### Fermi velocity and lattice parameter a of crystals with the fluorite structure

GPAW 26.7.0 was used with rSCAN to calculate Fermi velocity and lattice parameter a. The calculations cover 8 crystals with the fluorite structure. The table below gives the results. The mean atomic mass is fixed by the composition. The calculations play no part in it.

| crystal | mean Fermi velocity (×10⁵ m/s) | mean atomic mass (u) | a (Å) |
|---|---|---|---|
| RuSi2 | 6.1 | 52 | 5.6442 |
| ZrSe2 | 3.3 | 83 | 6.5737 |
| PtSn2 | 9.4 | 144 | 6.4860 |
| GeSn2 | 9.8 | 103 | 6.9209 |
| IrSi2 | 8.8 | 83 | 5.6839 |
| IrSn2 | 8.2 | 143 | 6.3620 |
| AuSn2 | 10.1 | 145 | 6.7368 |
| CoSi2 | 7.9 | 38 | 5.3243 |

The lattice parameter a is largest for GeSn2 (6.9209 Å) and smallest for CoSi2 (5.3243 Å). In this table, a larger lattice parameter a tends to go with a higher mean atomic mass. The tendency has exceptions. Compare ZrSe2 with IrSn2. The lattice parameter a is 6.5737 Å for ZrSe2 and 6.3620 Å for IrSn2, so it is larger for ZrSe2. The mean atomic mass is 83 u for ZrSe2 and 143 u for IrSn2, which is lower for ZrSe2. The comparison of GeSn2 with PtSn2 gives another exception. GeSn2 reaches the larger lattice parameter a of the two, with 6.9209 Å for GeSn2 and 6.4860 Å for PtSn2. For mean atomic mass, the value of GeSn2 is lower, with 103 u for GeSn2 and 144 u for PtSn2. Of the crystals in the table, 3 contain silicon. Their mean lattice parameter a is 5.5508 Å. For the rest the mean is 6.6159 Å.